Properties of crystals that contain nitrogen: density and mean nearest-neighbour distance

For 21 crystals that contain nitrogen, the density and mean nearest-neighbour distance were calculated with PBEsol, using VASP 6.6.1, and are collected in the table.

| crystal | structure | density (g/cm³) | mean nearest-neighbour distance (Å) |
|---|---|---|---|
| TaW2N3 | Cm | 15.9 | 2.18 |
| Ta2Nb2CN3 | P3m1 | 11.8 | 2.18 |
| Ta2Nb3N5 | Immm | 11.2 | 2.16 |
| LuGaN2 | R-3m | 10.1 | 2.21 |
| ZrHf3Si2N2 | Pm | 10.0 | 2.29 |
| HfCr2N3 | I4/mmm | 9.2 | 2.03 |
| Cr4C3N | Pm-3m | 6.5 | 2.02 |
| AlIn3N4 | P6_3mc | 6.3 | 1.99 |
| Sc3AlIn3N7 | Cm | 6.3 | 2.19 |
| Y3AlGa4N8 | C222 | 6.2 | 2.05 |
| Ga5BN6 | R3 | 6.0 | 1.78 |
| Ga4SbAs2N | Pmm2 | 5.7 | 2.32 |
| Al2In4As3N3 | Pmm2 | 5.6 | 2.23 |
| Nb2AsNO | P2/m | 5.4 | 2.18 |
| Sc6AlGa2InN10 | Amm2 | 5.3 | 2.15 |
| Sc2AlGaN4 | Imm2 | 4.9 | 2.08 |
| Al3Ga4N7 | R3m | 4.9 | 1.91 |
| MgGeSbN | P3m1 | 4.7 | 2.12 |
| Al3SbAsN | P3m1 | 4.1 | 2.22 |
| MgZnSi2N4 | Pc | 4.0 | 1.82 |
| Li9P2N | R-3m | 1.2 | 2.18 |

Across the table, the mean nearest-neighbour distance shows no clear dependence on the density. The 3 crystals that contain tantalum have a mean density of 13.0 g/cm³, against 5.9 g/cm³ for the remaining crystals.